Quantum ESPRESSO was used to calculate the band gap and estimated Vickers hardness of 9 crystals with the wurtzite structure with PBE, and the results were entered in the table.

| crystal | band gap (eV) | estimated Vickers hardness (GPa) |
|---|---|---|
| BN | 5.22 | 58 |
| SiC | 2.31 | 28 |
| BP | 1.08 | 25 |
| AlN | 4.01 | 18 |
| InN | 0.00 | 8 |
| GaP | 1.29 | 8 |
| AlP | 1.96 | 7 |
| GaSb | 0.00 | 4 |
| InAs | 0.00 | 4 |

In the series BP 25 GPa, AlP 7 GPa, GaP 8 GPa, replacing one element by the next down the same group did not shift the estimated Vickers hardness in a single direction. The table showed a tendency for crystals of larger band gap to have a higher estimated Vickers hardness.

Compared with BP, AlP had a larger band gap, 1.96 eV against 1.08 eV, but a lower estimated Vickers hardness, 7 GPa against 25 GPa, contrary to the tendency. A mean estimated Vickers hardness of 28 GPa was found for the 3 crystals that contain nitrogen, compared with 13 GPa for the remainder.